## Computed effective hole mass, band gap and effective electron mass in crystals of space group P4/nmm

The table lists the effective hole mass, band gap and effective electron mass of 6 crystals of space group P4/nmm, calculated with LDA in GPAW. The geometries come from an earlier relaxation with rev-vdW-DF2. The mean atomic mass in the table is not a result of the calculations but follows directly from the chemical formula.

```
crystal  mean atomic mass (u)  hole mass (mₑ)  band gap (eV)  electron mass (mₑ)
BaGeCl4                    59           7.750            2.8                0.48
GeSnO2                     56           2.757            0.4                0.29
GeSnF4                     45           1.637            2.7                1.22
BaGeBr4                    88           0.893            2.2                0.39
BaGeF4                     48           2.058            3.8                0.68
SrSnF4                     47           2.171            3.4                0.67
```

Crystals with a higher mean atomic mass tend to have a smaller effective electron mass. BaGeCl4 and GeSnO2 go against this tendency. The mean atomic mass of BaGeCl4 is higher (59 u against 56 u), while its effective electron mass is larger: 0.48 mₑ against 0.29 mₑ. Among these crystals, the effective electron mass is largest for GeSnF4 and smallest for GeSnO2, at 1.22 mₑ and 0.29 mₑ respectively. Grouping the table shows a mean effective electron mass of 0.86 mₑ among the 3 crystals that contain fluorine and of 0.39 mₑ among the remainder.